Calculated change in volume per atom and distance to the site's neighbours of gallium-doped crystals

Calculations with PBEsol in VASP gave the change in volume per atom and distance to the site's neighbours listed here for 14 gallium-doped crystals.

| crystal | crystal structure | defect | change in volume (%) | mean distance to neighbours (Å) |
|---|---|---|---|---|
| Mg3Cd3Te5Se | P3m1 | Ga-doped, cell of 36 atoms | 0.039 | 2.7579 |
| Pt2Si | I4/mmm | Ga-doped, cell of 24 atoms | 0.348 | 2.5112 |
| Co2NiSi6 | P-3m1 | Ga-doped, cell of 36 atoms | 0.712 | 2.3813 |
| AlIn2N3 | P3m1 | Ga-doped, cell of 24 atoms | 0.622 | 2.0351 |
| Mg6ZnO7 | C2/m | Ga-doped, cell of 42 atoms | 1.550 | 2.1149 |
| Al3Co | Cu3Au type | Ga-doped, cell of 32 atoms | −0.048 | 2.6645 |
| InTe | I4/mcm | Ga-doped, cell of 32 atoms | −0.824 | 3.4675 |
| ZnCdO2 | P3m1 | Ga-doped, −0.75% biaxial strain in the (0001) plane, cell of 36 atoms | 0.335 | 1.8962 |
| CdHg3Te4 | P-43m | Ga-doped, cell of 32 atoms | −0.369 | 2.6671 |
| AlP | wurtzite | Ga-doped, cell of 36 atoms | −0.091 | 2.3634 |
| ZrCo2Si2 | I4/mmm | Ga-doped, cell of 25 atoms | 0.897 | 2.3140 |
| Al3BiSbAs | P3m1 | Ga-doped, cell of 24 atoms | −0.186 | 2.5917 |
| YAgGe | P-62m | Ga-doped, cell of 27 atoms | 0.235 | 2.8727 |
| CdHg2Te3 | Imm2 | Ga-doped, cell of 30 atoms | −0.431 | 2.6838 |

Of all entries, Ga-doped InTe has the largest distance to the site's neighbours (3.4675 Å) and Ga-doped ZnCdO2 the smallest (1.8962 Å). The change in volume per atom and the distance to the site's neighbours tend to move in opposite directions: a larger change in volume per atom usually goes with a smaller distance to the site's neighbours. Compare Ga-doped YAgGe and Ga-doped Al3BiSbAs: the change in volume per atom is 0.235 % for Ga-doped YAgGe and −0.186 % for Ga-doped Al3BiSbAs, while the distance to the site's neighbours is 2.8727 Å and 2.5917 Å. So the crystal with the larger change in volume per atom here has the larger distance to the site's neighbours. The mean distance to the site's neighbours is 2.8941 Å for the 4 crystals that contain tellurium and 2.3745 Å for the others.